Point defects in crystals that contain copper: density of states near the Fermi level, distance to the site's neighbours and change in volume per atom

The table below gives calculated density of states near the Fermi level, distance to the site's neighbours and change in volume per atom for 7 point defects in crystals that contain copper, obtained with PBEsol as implemented in VASP.

| crystal | crystal structure | defect | DOS within 0.4 eV of the Fermi level (states/eV per atom) | mean distance to neighbours (Å) | change in volume (%) |
|---|---|---|---|---|---|
| ZrCuSiP | P4/nmm | Zn-doped, cell of 32 atoms | 0.24 | 2.4821 | 0.708 |
| Al2NiCu | P4/mmm | 25% Pt | 0.25 | 2.5731 | 2.888 |
| CuAg | P4/nmm | 25% Cd | 0.28 | 2.7596 | 7.375 |
| TiAlCu6 | Pmm2 | Ga-doped, cell of 32 atoms | 0.47 | 2.5896 | 0.130 |
| CuSe2 | Pa-3 | 6.25% S | 0.56 | 2.3942 | -1.050 |
| Fe2Co3Cu3 | P-4m2 | 16.7% Ni | 0.83 | 2.4841 | 0.035 |
| NiCu | R-3m | 6.25% Au | 1.19 | 2.5499 | 1.851 |

CuAg with 25% Cd has the largest distance to the site's neighbours of all entries, at 2.7596 Å. At the other end is CuSe2 with 6.25% S, with 2.3942 Å. Crystals with a larger change in volume per atom generally also have a larger distance to the site's neighbours, although the pattern is not without exceptions. NiCu with 6.25% Au and Ga-doped TiAlCu6 go against this tendency. The change in volume per atom of NiCu with 6.25% Au is larger (1.851 % compared with 0.130 %), but its distance to the site's neighbours, at 2.5499 Å, is smaller than the 2.5896 Å of Ga-doped TiAlCu6.